Table of lattice parameter c, Drude plasma energy and volume per atom for crystals of space group P-3m1 that contain carbon

The table below lists the lattice parameter c, Drude plasma energy and volume per atom of 12 crystals of space group P-3m1 that contain carbon, calculated with PBEsol in Quantum ESPRESSO.

```
crystal   c (Å)  Drude plasma energy (eV)  volume per atom (Å³)
ZrHf2CN2  7.887                       7.3                  11.8
ZrNb2C3   7.818                       5.5                  11.5
Hf2NbCN2  7.751                       6.5                  11.4
TaNb2C3   7.707                       7.2                  11.0
Hf2TiCN2  7.656                       5.9                  11.0
TiNb2C3   7.605                       6.2                  10.6
HfTi2C2N  7.581                       5.1                  10.5
Ti2TaC2N  7.461                       6.3                  10.1
Ti2RuC2N  7.038                       3.3                   9.6
HfNbC2    5.599                       4.6                  12.2
HfTaC2    5.581                       5.0                  12.2
HfWC2     5.540                       3.9                  11.6
```

The lowest Drude plasma energy is obtained for Ti2RuC2N (3.3 eV) and the highest Drude plasma energy for ZrHf2CN2 (7.3 eV). A higher Drude plasma energy mostly goes together with a larger lattice parameter c in this table. Exceptions exist, such as Ti2TaC2N compared with ZrNb2C3. The Drude plasma energy of Ti2TaC2N (6.3 eV) is higher than that of ZrNb2C3 (5.5 eV), but its lattice parameter c (7.461 Å) is smaller than 7.818 Å.